This table covers 16 point defects in crystals that contain oxygen. For each crystal it gives maximum gap near the Fermi level and defect formation energy, as calculated with r2SCAN+D3(BJ) in VASP 6.6.1.

| crystal | crystal structure | defect | max. gap near the Fermi level (eV) | defect formation energy (eV) |
|---|---|---|---|---|
| Al2CdSnO6 | P-3m1 | Li interstitial, cell of 31 atoms | 0.6 | -2.354 |
| HgO | P3_121 | H interstitial, cell of 25 atoms | 0.9 | -0.069 |
| MgSn3O4 | Pmm2 | Sn vacancy (site 1 of 2), cell of 31 atoms | 0.9 | 3.018 |
| Hg2SO4 | P2/c | S vacancy, cell of 27 atoms | 1.2 | 9.100 |
| MgSnO2 | Pm | Mg vacancy (site 1 of 3), cell of 23 atoms | 1.2 | 5.497 |
| Cu2SO4 | Fddd | O vacancy, cell of 27 atoms | 1.4 | 2.868 |
| BiC2O3 | C2/m | O vacancy (1-fold site), cell of 35 atoms | 1.9 | 3.961 |
| SnPbO3 | Cmcm | Pb-on-Sn antisite, cell of 30 atoms | 2.1 | 2.592 |
| ZnCdH4O4 | P2/m | H vacancy (site 2 of 2), cell of 29 atoms | 2.3 | 2.647 |
| BiBrO | P4/nmm | O interstitial, cell of 25 atoms | 2.5 | 0.815 |
| As3H5O10 | P-1 | H vacancy (site 1 of 3), cell of 35 atoms | 3.0 | 3.209 |
| HfO2 | CdI2 type | O vacancy, cell of 26 atoms | 3.0 | 7.412 |
| ZrO2 | CdI2 type | O vacancy, cell of 26 atoms | 3.1 | 7.223 |
| BaP2H4O4 | Ccce | O vacancy, cell of 43 atoms | 4.0 | 4.565 |
| LiHO | P4/nmm | H interstitial, cell of 49 atoms | 4.5 | 2.908 |
| Mg2H2O3 | P-3m1 | O interstitial, cell of 29 atoms | 5.1 | 1.712 |

Across this table, knowing the defect formation energy of a crystal says little about its maximum gap near the Fermi level. Averaged over the 5 crystals that contain hydrogen, the maximum gap near the Fermi level is 3.8 eV. Averaged over the others, it is 1.7 eV. Of the crystals in the table, the O interstitial in Mg2H2O3 has the largest maximum gap near the Fermi level, at 5.1 eV. The smallest maximum gap near the Fermi level belongs to the Li interstitial in Al2CdSnO6, at 0.6 eV. The crystals the O vacancy in Cu2SO4 and the H interstitial in LiHO have nearly the same defect formation energy, 2.868 eV and 2.908 eV. Their maximum gap near the Fermi level differs clearly, with 1.4 eV for the O vacancy in Cu2SO4 and 4.5 eV for the H interstitial in LiHO.